Using CP2K and PBE, we determined the density of states near the Fermi level, surface energy and mean nearest-neighbour distance of 7 films with (001) faces. The table summarizes these results.

| crystal | crystal structure | film | DOS within 0.2 eV of the Fermi level (states/eV per atom) | surface energy (J/m²) | mean nearest-neighbour distance (Å) |
|---|---|---|---|---|---|
| NiW2(001) | I4/mmm | 8.3 Å | 1.052 | 3.262 | 2.471 |
| Ni2Mo(001) | Immm | 11.4 Å | 1.089 | 2.559 | 2.542 |
| TiCu(001) | P4/nmm | 17.8 Å | 0.974 | 2.549 | 2.609 |
| ZrNi(001) | Cmcm | 4.0 Å | 1.092 | 1.801 | 2.499 |
| CaSi(001) | Cmcm | 5.8 Å | 1.096 | 0.931 | 2.744 |
| Pd2SiGe(001) | P2_1 | 16.1 Å | 0.393 | 0.803 | 2.465 |
| NiS(001) | rock salt | 14.0 Å | 0.864 | 0.267 | 2.233 |

The mean nearest-neighbour distance tended to rise with the density of states near the Fermi level. The tendency did not hold for ZrNi(001) compared with TiCu(001): with a higher density of states near the Fermi level (1.092 states/eV per atom against 0.974 states/eV per atom), ZrNi(001) had a smaller mean nearest-neighbour distance, 2.499 Å against 2.609 Å. Among these crystals, the density of states near the Fermi level was highest for CaSi(001), with 1.096 states/eV per atom, and lowest for Pd2SiGe(001), with 0.393 states/eV per atom.